### Results for crystals of space group P4/mmm: formation energy, Young's modulus and mean nearest-neighbour distance

Below are 14 crystals of space group P4/mmm with their formation energy, Young's modulus and mean nearest-neighbour distance, as calculated in UPET with PET-OMat-S.

| crystal | formation energy (eV/atom) | Young's modulus (GPa) | mean nearest-neighbour distance (Å) |
|---|---|---|---|
| NaSrInHg | -0.32 | 20 | 3.38 |
| CeHfN2 | -1.55 | 261 | 2.40 |
| MgVPI | -0.05 | 76 | 2.73 |
| Mn2AlCo4Ge | -0.33 | 270 | 2.47 |
| Zn2AlCu3 | -0.14 | 98 | 2.56 |
| Fe6GeSnC2 | 0.00 | 278 | 2.04 |
| Fe2Co5Ni | 0.02 | 159 | 2.48 |
| NbGaNi2 | -0.30 | 185 | 2.56 |
| TaVCN | -0.78 | 424 | 2.13 |
| Zn2CdNi | -0.08 | 63 | 2.61 |
| NbZn2Ni9 | -0.20 | 207 | 2.53 |
| Al6Cu3PtRu2 | -0.54 | 179 | 2.60 |
| TiTaMo2 | -0.10 | 61 | 2.77 |
| TaAl2Co | -0.25 | 201 | 2.72 |

The highest Young's modulus in the table belongs to TaVCN (424 GPa), the lowest Young's modulus to NaSrInHg (20 GPa). On the whole, the Young's modulus and the mean nearest-neighbour distance move in opposite directions: a higher Young's modulus tends to come with a smaller mean nearest-neighbour distance. TaAl2Co and Zn2AlCu3 do not follow this. The Young's modulus of TaAl2Co is higher (201 GPa versus 98 GPa), but its mean nearest-neighbour distance of 2.72 Å is larger than the 2.56 Å of Zn2AlCu3.